### Maximum gap near the Fermi level and change in volume per atom of point defects in crystals that contain tellurium

Below are 15 point defects in crystals that contain tellurium. Their maximum gap near the Fermi level and change in volume per atom were calculated using rVV10 as implemented in the unnamed plane-wave code.

```
crystal,crystal structure,defect,max. gap near the Fermi level (eV),change in volume (%)
Bi4Sb2Te9,C2/m,"Sc-doped, cell of 30 atoms",0.48,-0.662
WMo3Te8,P-6m2,"Sb-doped, cell of 36 atoms",0.37,-0.676
Ge4SnTe4S,R3m,"Br-doped, cell of 30 atoms",0.66,-0.963
W3MoTe8,P-6m2,4.17% As,0.34,-1.180
GeSb2Te3S,R3m,"Au-doped, cell of 28 atoms",0.24,-0.083
GeSb2Te2S2,R3m,12.5% Cl,0.40,-0.749
SnPbTeSe,R3m,"Bi-doped, cell of 28 atoms",0.28,-0.534
MoTeS,R3m,14.3% As,0.30,0.049
WMoTe3S,P3m1,"V-doped, cell of 24 atoms",0.24,-0.202
GeSb2Te2Se2,R3m,"Cd-doped, cell of 28 atoms",0.22,-1.254
GeSb4Te7,P-3m1,"Mg-doped, cell of 48 atoms",0.24,-1.021
GeBi4Te7,P-3m1,"Pb-doped, cell of 36 atoms",0.38,-0.156
SnBiSbTe4,C2/m,"Ag-doped, cell of 42 atoms",0.33,-1.694
As2Te3,P-1,"Bi-doped, cell of 50 atoms",0.37,1.019
Ge2As2Te5,P-3m1,"Sb-doped, cell of 36 atoms",0.24,0.937
```

Br-doped Ge4SnTe4S has the largest maximum gap near the Fermi level in the table (0.66 eV), and Cd-doped GeSb2Te2Se2 the smallest maximum gap near the Fermi level (0.22 eV). We see no obvious link between maximum gap near the Fermi level and change in volume per atom in this set. Averaged over the 3 crystals that contain tin, the maximum gap near the Fermi level is 0.42 eV. For the others it is 0.32 eV.